### Volume per atom and net spin moment per atom for a set of crystals that contain palladium

Listed below are 14 crystals that contain palladium together with their volume per atom and net spin moment per atom, as calculated in VASP 6.6.1 at the PBE+U level. The column of mean atomic masses needs no calculation, since it comes straight from the formula.

| crystal | structure | volume per atom (Å³) | mean atomic mass (u) | net moment per atom (μB) |
|---|---|---|---|---|
| Gd5CdPd2 | I4/mcm | 27.2 | 138.9 | 4.80 |
| Eu4In12Pd | Im-3m | 26.9 | 123.1 | 0.00 |
| EuZnPd | Pnma | 22.2 | 107.9 | 2.40 |
| EuMg2InPd3 | Pmmn | 21.3 | 90.7 | 1.02 |
| EuGa3Pd | Cmcm | 20.5 | 93.5 | 0.00 |
| Gd3GaPd5 | Imma | 20.2 | 119.3 | 2.42 |
| Eu6Al16Pd7 | Fm-3m | 19.2 | 72.0 | 1.52 |
| EuZn2AlPd2 | P6/mmm | 18.8 | 87.1 | 0.40 |
| K3CoPdO4 | Cmcm | 17.8 | 38.5 | 0.00 |
| RbNiPdF5 | Imma | 15.9 | 43.2 | 0.00 |
| Na2MnPdF7 | Imma | 14.2 | 30.9 | 0.35 |
| EuPd4C4 | P4_2/nmc | 12.9 | 69.5 | 0.70 |
| Co2PdF6 | Cmce | 12.5 | 37.6 | 0.00 |
| MnPd3O4 | Pm-3n | 12.0 | 54.8 | 0.00 |

For the volume per atom, the extremes are Gd5CdPd2 (27.2 Å³) and MnPd3O4 (12.0 Å³), the former being the largest and the latter the smallest. As a general trend, a crystal with a larger volume per atom tends to have a higher mean atomic mass too. Compare K3CoPdO4 with EuPd4C4. The volume per atom is 17.8 Å³ for K3CoPdO4 and 12.9 Å³ for EuPd4C4, so K3CoPdO4 has the larger volume per atom, but its mean atomic mass is lower: 38.5 u against 69.5 u. Of the crystals in the table, 3 contain fluorine. Their volume per atom averages 14.2 Å³, against 19.9 Å³ for the others.